The table gives calculated values for 8 sheets that contain oxygen. It shows the band gap and layer spacing. We used PBE+D3(BJ) in VASP 6.6.1 for all of them.

```
crystal                     form  band gap (eV)  layer spacing (Å)
MgSnI2O2                2 layers           0.00               9.11
NiO2                    2 layers           1.00               4.46
Li3AuH4O4               2 layers           0.19               5.37
SrBi2O4                 2 layers           2.52               9.60
Ge2CO2                  5 layers           1.48               6.22
PtO2       turned 180°, O over O           1.54               4.85
LiPH2O2                 2 layers           5.33               6.03
CaH2O2                  3 layers           3.72               4.78
```

Looking at the band gap and the layer spacing together, we find no clear relation between them. SrBi2O4 has the largest layer spacing in the table, at 9.60 Å. NiO2 has the smallest layer spacing, at 4.46 Å.